**Calculated mean nearest-neighbour distance and work function of films that contain hafnium**

For this report I calculated the mean nearest-neighbour distance and work function of 17 films that contain hafnium, using r2SCAN in the unnamed code, and the results are gathered in the table below.

| crystal | crystal structure | film | mean nearest-neighbour distance (Å) | work function (eV) |
|---|---|---|---|---|
| HfVSi4(010) | Amm2 | 5.4 Å | 2.4795 | 4.63 |
| HfCo2Si2(100) | I4/mmm | 5.5 Å | 2.3116 | 4.58 |
| Hf2Ge3Sn(100) | – | 8 Å, Sn at the surface | 2.7103 | 4.48 |
| Th3Hf2Ge10(001) | – | 10 Å, Hf at the surface | 2.7128 | 4.32 |
| HfTa2Si6(001) | C222 | 13.3 Å | 2.5766 | 4.16 |
| Hf4CuAuPt2(110) | – | 9 Å, Au at the surface | 2.7554 | 4.15 |
| Hf2CuPt(110) | P4/mmm | 4.7 Å | 2.6538 | 4.07 |
| Hf2TaSi2(100) | P4/mbm | 16.9 Å | 2.5734 | 3.98 |
| ZrHf2TiSi4(100) | – | 11 Å, Ti at the surface | 2.5880 | 3.96 |
| ZrHfN(100) | Cmmm | 7.5 Å | 2.2121 | 3.57 |
| ScZrHf2Si4(100) | – | 11 Å, Sc at the surface | 2.6012 | 3.55 |
| HfTa2Nb2C5(010) | Cm | 8.9 Å | 2.1473 | 3.46 |
| ZrHfC2(11-20) | P-6m2 | 5.0 Å | 2.1838 | 3.42 |
| HfTiCN(11-20) | R3m | 7.8 Å | 2.0936 | 3.18 |
| Hf4N3(100) | I4/mmm | 11.2 Å | 2.2109 | 2.78 |
| HfTi4N4(001) | I4/m | 6.3 Å | 2.0566 | 2.58 |
| Hf3CN2(110) | I4/mmm | 6.9 Å | 2.2154 | 2.51 |

On the whole, crystals with a larger work function also have a larger mean nearest-neighbour distance, although the pattern is not perfect. HfVSi4(010) and Hf4CuAuPt2(110) are a case where the tendency fails, since HfVSi4(010) has the larger work function (4.63 eV compared with 4.15 eV) but a mean nearest-neighbour distance that is smaller (2.4795 Å compared with 2.7554 Å). Hf4CuAuPt2(110) comes out with the largest mean nearest-neighbour distance in the table, 2.7554 Å, whilst HfTi4N4(001) has the smallest mean nearest-neighbour distance, 2.0566 Å.